The following table gathers 16 sheets that contain sulfur. For each of them, the energy above the bulk and mean nearest-neighbour distance were obtained by calculation with SevenNet-0+D3(BJ) in SevenNet 0.13.0.

```
crystal             form  energy above the bulk (J/m²)  mean nearest-neighbour distance (Å)
MoSeS           2 layers                          0.50                                 2.45
PtSnSe2S2   single layer                          0.43                                 2.48
BiSbS3      single layer                          0.37                                 2.66
HgSO4       single layer                          0.58                                 1.61
SnS2            3 layers                          0.29                                 2.58
In2SeS          4 layers                          0.29                                 2.60
Hf2SnS6     single layer                          0.37                                 2.55
Sn2SeS3     single layer                          0.29                                 2.60
HfS2        single layer                          0.42                                 2.54
W3MoS8      single layer                          0.54                                 2.41
Bi4Se3S3    single layer                          0.36                                 2.82
HfSnSe2S2       3 layers                          0.36                                 2.59
ZrSnSe3S    single layer                          0.33                                 2.64
PtS2            2 layers                          0.63                                 2.39
ZrHf2S6     single layer                          0.42                                 2.55
BiSb3Te3S3  single layer                          0.43                                 2.80
```

The 6 crystals that contain tin have a mean energy above the bulk of 0.34 J/m², the others one of 0.45 J/m². The mean nearest-neighbour distance tends to run against the energy above the bulk. Crystals whose energy above the bulk is higher mostly show a smaller mean nearest-neighbour distance, though not in every case.

One departure from the rule is found in BiSb3Te3S3, whose energy above the bulk of 0.43 J/m² is higher than the 0.29 J/m² of SnS2, while its mean nearest-neighbour distance of 2.80 Å is larger than the 2.58 Å of SnS2. The same kind of exception appears when Bi4Se3S3 is set beside In2SeS. Here Bi4Se3S3 has the higher energy above the bulk (0.36 J/m², compared with 0.29 J/m²), and yet its mean nearest-neighbour distance is larger (2.82 Å, compared with 2.60 Å).